Here you find calculated formation energy, minimum optical phonon frequency, mean nearest-neighbour distance and maximum zone-centre phonon frequency without LO shift for 11 crystals of space group R3m. The method is PBE, and the program is VASP.

| crystal | formation energy (eV/atom) | min. optical phonon at Γ (cm⁻¹) | mean nearest-neighbour distance (Å) | max. phonon at Γ, no LO shift (cm⁻¹) |
|---|---|---|---|---|
| KYTeS | -1.6239 | 90.9 | 2.996 | 230 |
| AlInBiSb | -0.0396 | 33.1 | 2.765 | 291 |
| In2SbAs | -0.1591 | 37.0 | 2.731 | 193 |
| Y2Pt2SbP | -1.1202 | 29.6 | 2.730 | 211 |
| Hg5Te2Se2S | -0.1479 | 15.2 | 2.712 | 229 |
| Al4GaSbAs4 | -0.3693 | 42.2 | 2.501 | 367 |
| SiGe3 | 0.0171 | 65.7 | 2.440 | 381 |
| SiGe | 0.0198 | 87.7 | 2.410 | 449 |
| GaBAs2 | 0.0420 | 84.5 | 2.196 | 624 |
| LuAlO3 | -3.1980 | 169.5 | 1.942 | 663 |
| VAlC2 | 0.1003 | 206.3 | 1.905 | 805 |

As a rule, a higher minimum optical phonon frequency comes with a higher maximum zone-centre phonon frequency without LO shift. There may be exceptions. The trend is not strict. For KYTeS the minimum optical phonon frequency is 90.9 cm⁻¹, for SiGe3 it is 65.7 cm⁻¹. So KYTeS has the higher minimum optical phonon frequency. But the maximum zone-centre phonon frequency without LO shift of KYTeS (230 cm⁻¹) is lower than that of SiGe3 (381 cm⁻¹). VAlC2 has the highest minimum optical phonon frequency in the table, with 206.3 cm⁻¹. Hg5Te2Se2S has the lowest minimum optical phonon frequency, with 15.2 cm⁻¹.